GPAW was used with PBEsol to calculate work function, density of states near the Fermi level, band gap and mean nearest-neighbour distance. The calculations cover 12 films with (100) faces that contain selenium. The table below gives the results.

| crystal | crystal structure | film | work function (eV) | DOS within 0.2 eV of the Fermi level (states/eV per atom) | band gap (eV) | mean nearest-neighbour distance (Å) |
|---|---|---|---|---|---|---|
| ScBSe3(100) | I-4m2 | 7.2 Å | 5.6 | 0.1 | 0.0 | 2.2043 |
| Cu3Se2(100) | P-42_1m | 12.5 Å | 5.5 | 0.7 | 0.0 | 2.3563 |
| TaNbSe8(100) | P422 | 17.6 Å | 5.3 | 0.3 | 0.0 | 2.5713 |
| Cu2GeSe3(100) | Imm2 | 7.9 Å | 5.1 | 0.2 | 0.0 | 2.3528 |
| CuSe2(100) | Pnnm | 12.4 Å | 5.0 | 0.5 | 0.0 | 2.3863 |
| PdSe2(100) | Pa-3 | 12.4 Å | 4.9 | 0.5 | 0.0 | 2.4603 |
| Cd2TeSe(100) | P4/nmm | 6.2 Å | 4.9 | 0.4 | 0.0 | 2.7158 |
| TiSe(100) | Pnma | 9.6 Å | 4.7 | 0.8 | 0.0 | 2.4918 |
| NbPSe(100) | Immm | 5.1 Å | 4.6 | 0.7 | 0.0 | 2.4331 |
| Fe2TeSe(100) | Pmmn | 7.8 Å | 4.5 | 1.1 | 0.0 | 2.3909 |
| V2SeS(100) | Pmmn | 8.0 Å | 4.3 | 1.1 | 0.0 | 2.2894 |
| Ti2SeS(100) | Imm2 | 8.2 Å | 3.8 | 0.8 | 0.0 | 2.4563 |

Of all crystals in the table, Cd2TeSe(100) has the largest mean nearest-neighbour distance, with 2.7158 Å. ScBSe3(100) has the smallest, with 2.2043 Å. The mean nearest-neighbour distance does not follow the work function in any clear way here.